For this comparison I took 11 crystals that contain selenium and calculated their band gaps with PBE0@PBE, using GPAW. Before these calculations, I had relaxed the crystal structures with PBE. The mean atomic mass in the table follows from the formula alone, not from any calculation.

| crystal | structure | mean atomic mass (u) | band gap (eV) |
|---|---|---|---|
| TaNbSe5 | Pmn2_1 | 96 | 2.22 |
| HgPb2Se3 | P-3m1 | 142 | 1.06 |
| CdSe | wurtzite | 96 | 2.03 |
| TaAu3Se3S | R3m | 130 | 1.84 |
| Zn3TeSeS | P3m1 | 72 | 1.86 |
| SnSe2 | I-42d | 92 | 2.75 |
| MgCdSeS | R3m | 62 | 3.19 |
| Na2SeO4 | Fddd | 27 | 6.02 |
| Zn3CdTeSe3 | Pmm2 | 84 | 2.32 |
| Cs2TeSe2 | Cmc2_1 | 110 | 2.06 |
| Zn4TeSe3 | P-43m | 78 | 2.63 |

Na2SeO4 has the largest band gap here (6.02 eV), while HgPb2Se3 sits at the other end with 1.06 eV. I see a general tendency for the mean atomic mass to be lower when the band gap is larger. It is a tendency, not a law. The tendency does not hold for TaNbSe5 compared with Zn3TeSeS. Although the band gap of TaNbSe5 is larger (2.22 eV against 1.86 eV), its mean atomic mass, 96 u, is higher than the 72 u of Zn3TeSeS.